**Calculated minimum direct gaps for crystals of space group R3m**

11 crystals of space group R3m were calculated with HSEsol in the unnamed plane-wave code. The table gives their minimum direct gaps. Geometry relaxation was done separately, with PBE. Unlike the other columns, mean atomic mass follows directly from the formula.

| crystal | minimum direct gap (eV) | mean atomic mass (u) |
|---|---|---|
| Al3Ga2Sb2P3 | 0.45 | 55.7 |
| YSc2Ga2N5 | 2.55 | 38.8 |
| BaTiO3 | 4.49 | 46.6 |
| Ga5As2P3 | 1.66 | 59.1 |
| YSc2In2N5 | 2.84 | 47.8 |
| Ti2InNi2P | 0.35 | 59.8 |
| GaSb3As4 | 0.82 | 91.8 |
| Al3GaInAs5 | 1.04 | 64.0 |
| YSc2Al2N5 | 2.35 | 30.3 |
| Al3Ga2Sb2As3 | 0.51 | 68.9 |
| Al4GaAs4P | 2.02 | 50.8 |

Where the mean atomic mass is higher, the minimum direct gap is usually smaller. The trend breaks for GaSb3As4 and Ti2InNi2P. Although the mean atomic mass of GaSb3As4 is higher, at 91.8 u against 59.8 u, its minimum direct gap of 0.82 eV is larger than the 0.35 eV of Ti2InNi2P. The minimum direct gap is largest for BaTiO3 at 4.49 eV and smallest for Ti2InNi2P at 0.35 eV.